Below are lattice parameter a, density and formation energy of 8 crystals of space group P-43m that contain tin. All values were calculated in SevenNet 0.13.0 with SevenNet-l3i5.

```
crystal  a (Å)  density (g/cm³)  formation energy (eV/atom)
Ge3Sn4C   5.90              5.7                      0.3337
GeSn4C3   5.34              6.4                      0.7107
Ge5Sn3    6.05              5.4                      0.0125
Hf3SnO8   5.14              9.6                     -2.9988
Si5Sn3    5.92              4.0                      0.1705
SiSn3C4   4.90              6.1                      0.5712
Si3Sn5    6.18              4.8                      0.1412
Ge7Sn     5.85              5.2                      0.0101
```

As the lattice parameter a rises, the density mostly falls. Ge3Sn4C is an exception: its lattice parameter a is larger than that of Ge7Sn (5.90 Å against 5.85 Å), yet its density is higher (5.7 g/cm³ against 5.2 g/cm³). Mean lattice parameter a: 5.38 Å for the 3 crystals that contain carbon, 5.83 Å for the rest. The lattice parameter a is largest for Si3Sn5 (6.18 Å) and smallest for SiSn3C4 (4.90 Å).